### Formation energy and minimum direct gap of crystals of space group Cmc2_1

We calculate the formation energy and minimum direct gap of 11 crystals of space group Cmc2_1 with PBE, running CP2K, and collect the results in this table. The mean atomic mass column needs only the formula of each crystal, not a calculation.

```
crystal    formation energy (eV/atom)  mean atomic mass (u)  minimum direct gap (eV)
NbInO4                        -2.1013                 45.29                     2.40
TaInO4                        -2.2680                 59.96                     2.17
BaCa2P2                       -1.0941                 55.89                     1.02
AlIn2N3                       -0.3727                 49.77                     0.90
Sc2HfGeO7                     -2.8170                 41.18                     1.74
Ti2N2O                        -1.8431                 27.95                     2.10
ZrGeTe4                       -0.5228                112.38                     0.53
Sc2TiGeO7                     -2.6883                 29.31                     3.20
Ti2SeN2                       -1.2286                 40.54                     0.86
Cd3Se2S                       -0.6696                 87.87                     0.62
ScNbO4                        -2.9607                 33.64                     2.88
```

Crystals with a higher formation energy mostly have a smaller minimum direct gap. NbInO4 and Sc2HfGeO7 run against this tendency: NbInO4 has the higher formation energy (-2.1013 eV/atom against -2.8170 eV/atom), yet its minimum direct gap is larger (2.40 eV against 1.74 eV). The minimum direct gap ranges from 0.53 eV for ZrGeTe4 to 3.20 eV for Sc2TiGeO7. The 6 crystals that contain oxygen have a mean minimum direct gap of 2.42 eV. The others average 0.79 eV.